Using VASP at the SCAN level, we computed the effective electron mass, effective hole mass and mean nearest-neighbour distance of 12 crystals that contain calcium. The table collects these results.

| crystal | structure | electron mass (mₑ) | hole mass (mₑ) | mean nearest-neighbour distance (Å) |
|---|---|---|---|---|
| Ca3SnSe4 | Pmmm | 0.2 | 0.250 | 2.97 |
| Ca2TeS | P4/mmm | 0.3 | 0.378 | 3.03 |
| CaMgCo4S8 | F-43m | 0.5 | 5.064 | 2.32 |
| Ca2GeO4 | I4/mmm | 0.4 | 1.282 | 1.99 |
| CaCo2S4 | spinel | 0.6 | 4.407 | 2.36 |
| Ca3SeS2 | P-6m2 | 0.6 | 0.744 | 2.88 |
| CaSe | rock salt | 0.4 | 0.433 | 2.97 |
| CaTiO3 | Amm2 | 0.7 | 1.281 | 1.99 |
| CaMg2Se3 | P-3m1 | 0.4 | 0.437 | 2.78 |
| CaTe | rock salt | 0.4 | 0.351 | 3.19 |
| CaCN2 | R-3m | 0.6 | 0.860 | 1.53 |
| Ca4TeS3 | Pm-3m | 0.4 | 0.433 | 2.94 |

The mean nearest-neighbour distance is largest for CaTe, at 3.19 Å, and smallest for CaCN2, at 1.53 Å. Crystals with a larger mean nearest-neighbour distance mostly have a smaller effective hole mass, although this is a tendency rather than a strict rule. A counterexample is found in CaMgCo4S8 and CaCN2: 2.32 Å against 1.53 Å in mean nearest-neighbour distance, so CaMgCo4S8 has the larger mean nearest-neighbour distance, but 5.064 mₑ against 0.860 mₑ in effective hole mass, so its effective hole mass is larger.